**Calculated values of mean nearest-neighbour distance, formation energy and density across crystals that contain oxygen**

Each row of the table corresponds to one of 13 crystals that contain oxygen and gives its mean nearest-neighbour distance, formation energy and density. The values were calculated with MACE-MPA-0+D3(BJ) using MACE 0.3.16.

| crystal | mean nearest-neighbour distance (Å) | formation energy (eV/atom) | density (g/cm³) |
|---|---|---|---|
| KBiO3 (R-3c) | 2.2578 | -1.35 | 6.4 |
| Sc2TaNbN4O2 (Amm2) | 1.9434 | -1.90 | 4.6 |
| HfGeSn2O8 (I-4m2) | 1.9437 | -1.94 | 6.8 |
| Ba2SeSO6 (Pm) | 1.8678 | -2.29 | 4.6 |
| ZnAl2SnO6 (P-3m1) | 1.9007 | -2.33 | 5.0 |
| ScAlGa2O6 (R3) | 1.9231 | -2.77 | 5.2 |
| Ba3HfSn2O9 (P-3m1) | 2.2486 | -2.86 | 7.5 |
| LuGaO3 (R-3c) | 2.0036 | -2.91 | 9.0 |
| ZrSiO4 (I4_1/a) | 1.7445 | -3.29 | 5.0 |
| NaScHf2O6 (Amm2) | 2.0446 | -3.30 | 6.4 |
| Ac4BrCl3O4 (I4mm) | 2.7066 | -3.34 | 7.7 |
| Y6TaNbO14 (C2/m) | 2.1040 | -3.57 | 5.8 |
| LaLuO3 (P3m1) | 2.2682 | -3.71 | 8.4 |

A close match in mean nearest-neighbour distance does not imply a close match in density, as the comparison of KBiO3 and LaLuO3 shows: their mean nearest-neighbour distances are 2.2578 Å and 2.2682 Å, their densities 6.4 g/cm³ and 8.4 g/cm³. The mean nearest-neighbour distances and densities in the table broadly rise together, so that a crystal with a larger mean nearest-neighbour distance usually also has a higher density. One departure from this trend is KBiO3: its mean nearest-neighbour distance of 2.2578 Å is larger than that of LuGaO3 (2.0036 Å), yet its density, 6.4 g/cm³, is lower than the 9.0 g/cm³ of LuGaO3.